### Calculated elastic constant C11, band gap, elastic constant C12 and elastic constant C13 of crystals of space group P-3m1 that contain sulfur

The following table contains calculated values of elastic constant C11, band gap, elastic constant C12 and elastic constant C13 for 8 crystals of space group P-3m1 that contain sulfur. The calculations were carried out in VASP with rev-vdW-DF2.

```
crystal      C11 (GPa)  band gap (eV)  C12 (GPa)  C13 (GPa)
Zr2TiVS8           137           0.00      29.38         11
ReSeS              117           0.00      10.85         33
TiSeS              127           0.00      26.30         13
TiTaS4             163           0.00      33.76         11
MgPb2S3             97           0.42      41.39         48
Zr2SeS3            128           0.45      25.25          8
Mg2Ga2Te2S3         87           1.13      30.02         13
Sr2MgS3             95           2.41      39.69         38
```

A larger band gap mostly goes with a lower elastic constant C11 in this table, but not in every case. Not all crystals follow the trend, as Zr2SeS3 and ReSeS show. The band gap is larger for Zr2SeS3 (0.45 eV versus 0.00 eV), but the elastic constant C11 of Zr2SeS3, 128 GPa, is higher than that of ReSeS, 117 GPa. The 3 crystals that contain magnesium have a mean band gap of 1.32 eV. For the others, a mean of 0.09 eV is found.